This entry gives Fermi velocity, density of states near the Fermi level and maximum zone-centre phonon frequency without LO shift for 6 crystals that contain zinc. The values come from HSE06 calculations in the unnamed plane-wave code.

```
crystal,structure,mean Fermi velocity (×10⁵ m/s),DOS within 0.2 eV of the Fermi level (states/eV per atom),"max. phonon at Γ, no LO shift (cm⁻¹)"
Zn2Si,antifluorite,10.5,0.2,231
BaZn2Ni,R3m,5.4,0.5,204
ZnSe,rock salt,4.0,0.2,34
ZnN,zinc blende,5.4,0.7,380
Zn2Sn,antifluorite,12.3,0.2,136
Zn2Ge,antifluorite,10.6,0.2,157
```

For maximum zone-centre phonon frequency without LO shift, the top value is 380 cm⁻¹, for ZnN. The bottom value is 34 cm⁻¹, for ZnSe. There is a tendency here. Crystals with a higher density of states near the Fermi level usually have a higher maximum zone-centre phonon frequency without LO shift. Compare BaZn2Ni with Zn2Si. BaZn2Ni has the higher density of states near the Fermi level (0.5 states/eV per atom against 0.2 states/eV per atom), but its maximum zone-centre phonon frequency without LO shift is lower (204 cm⁻¹ against 231 cm⁻¹). The series Zn2Si 231 cm⁻¹, Zn2Ge 157 cm⁻¹, Zn2Sn 136 cm⁻¹ replaces one element by the next one down its group. The maximum zone-centre phonon frequency without LO shift decreases every time.